### Results for crystals of space group R-3c: volume per atom and maximum atomic spin moment

Listed below are the volume per atom and maximum atomic spin moment of 15 crystals of space group R-3c, as calculated with PBE+U using VASP. The mean atomic mass is not a calculated quantity. It follows directly from the chemical formula.

<table>
<tr><th>crystal</th><th>volume per atom (Å³)</th><th>mean atomic mass (u)</th><th>max. spin moment of an atom (μB)</th></tr>
<tr><td>Gd2Zn3Au6</td><td>19.91</td><td>154</td><td>6.95</td></tr>
<tr><td>Ba3YNiO6</td><td>16.23</td><td>60</td><td>1.55</td></tr>
<tr><td>Ba3CrCoO6</td><td>14.69</td><td>56</td><td>2.95</td></tr>
<tr><td>CaFe2B2O7</td><td>14.60</td><td>24</td><td>4.21</td></tr>
<tr><td>Sr3VRhO6</td><td>13.69</td><td>47</td><td>1.88</td></tr>
<tr><td>Sr3CrRhO6</td><td>13.63</td><td>47</td><td>2.98</td></tr>
<tr><td>Sr3CrGaO6</td><td>13.60</td><td>44</td><td>2.90</td></tr>
<tr><td>Sr3CrCoO6</td><td>13.01</td><td>43</td><td>2.94</td></tr>
<tr><td>Ca4VO6</td><td>12.84</td><td>28</td><td>0.96</td></tr>
<tr><td>ScMnCd3O6</td><td>12.52</td><td>48</td><td>3.96</td></tr>
<tr><td>Be2CoO3F</td><td>12.44</td><td>21</td><td>3.00</td></tr>
<tr><td>Ca3CrCoO6</td><td>11.93</td><td>30</td><td>2.93</td></tr>
<tr><td>Ca3ScCoO6</td><td>11.82</td><td>29</td><td>0.00</td></tr>
<tr><td>Ca3Ni2O6</td><td>11.47</td><td>30</td><td>1.76</td></tr>
<tr><td>MnCO3</td><td>10.74</td><td>23</td><td>4.65</td></tr>
</table>

The volumes per atom and mean atomic masses in the table are broadly correlated: crystals with a larger volume per atom mostly show a higher mean atomic mass. An exception to this trend is CaFe2B2O7: its volume per atom is larger than that of ScMnCd3O6 (14.60 Å³ vs 12.52 Å³), yet its mean atomic mass is lower (24 u vs 48 u).